Band gap and volume per atom for a set of crystals of space group Cm

The table below lists the band gap and volume per atom of 12 crystals of space group Cm, all calculated with revPBE in SIESTA.

| crystal | band gap (eV) | volume per atom (Å³) |
|---|---|---|
| MgZnSi2O6 | 3.103 | 10.0 |
| W4MoN5 | 0.000 | 10.4 |
| ZrHfCN | 0.000 | 12.6 |
| MgZnCd4O6 | 0.000 | 12.7 |
| Sc4AlGaN6 | 1.078 | 12.9 |
| In2SiGeO7 | 1.997 | 13.3 |
| ScTa2GaO8 | 3.541 | 13.4 |
| AlGaIn4N6 | 0.345 | 14.8 |
| AlGa5P6 | 1.412 | 21.6 |
| Zn3Cd2Te3Se2 | 0.796 | 30.2 |
| Mg3Cd2Te3Se2 | 1.448 | 33.1 |
| Cd2Hg3Te3Se2 | 0.000 | 34.2 |

- The band gap does not follow the volume per atom in any recognizable way across these crystals.
- Among these crystals, Cd2Hg3Te3Se2 has the largest volume per atom, at 34.2 Å³, while MgZnSi2O6 has the smallest, at 10.0 Å³.
- For the 3 entries that contain selenium, the mean volume per atom comes to 32.5 Å³. The other entries average 13.5 Å³.
- Consider In2SiGeO7 and ScTa2GaO8: their volumes per atom nearly coincide (13.3 Å³ and 13.4 Å³), whereas the band gap is 1.997 eV for the former and 3.541 eV for the latter.

A calculation of this type cannot tell us whether each crystal is possible to make. Some of those listed have only been described on paper.